The table below lists the change in volume per atom, distance to the site's neighbours and substitution energy of 14 point defects in crystals that contain tungsten, as calculated with SevenNet-0 in SevenNet 0.13.0.

```
crystal    crystal structure                                                               defect  change in volume (%)  mean distance to neighbours (Å)  substitution energy (eV)
ReW6                    C2/m                                           Mo-doped, cell of 28 atoms                   0.2                             2.75                       0.3
Hf4WC5                  R-3m                                           Ta-doped, cell of 30 atoms                  -0.5                             2.26                       0.6
WSiGe                   I4mm                                           Al-doped, cell of 27 atoms                   0.5                             2.69                      -0.1
ZrWMo2Si4               Pmm2                                           Ag-doped, cell of 32 atoms                   0.9                             2.53                       1.4
CoWSi4                P4/mmm                                           Al-doped, cell of 24 atoms                   3.2                             2.47                       1.8
Al5CuWMo              P4/mmm                                           Pt-doped, cell of 32 atoms                   0.7                             2.76                      -1.3
W2MoN3                  P3m1                                           Sb-doped, cell of 48 atoms                   1.4                             2.20                       1.3
VWN2                    Imm2                                           Ni-doped, cell of 32 atoms                   0.4                             2.24                       2.3
Al10WMo                 P312                                           Zn-doped, cell of 48 atoms                   0.0                             2.80                       0.4
WMo                     Pmm2                                            V-doped, cell of 32 atoms                  -0.5                             2.71                      -0.5
NbWCN                   Pmm2  Hf-doped, −4.5% biaxial strain in the (010) plane, cell of 32 atoms                   0.7                             2.20                      -2.1
TaWN2                   Pmm2                                           Hf-doped, cell of 32 atoms                   0.3                             2.23                      -1.4
TaNbWP3                 P3m1                                            V-doped, cell of 24 atoms                  -1.3                             2.44                       0.3
VW2Si3Ge3                 Cm                                           Al-doped, cell of 27 atoms                   0.6                             2.68                      -0.1
```

Among the crystals listed, 4 contain nitrogen. Their distance to the site's neighbours averages 2.22 Å, compared with 2.61 Å for the others. The distance to the site's neighbours and the change in volume per atom of these crystals do not appear to be related in any clear way. Defect energies here refer to neutral defects, where atoms are exchanged with the pure elements.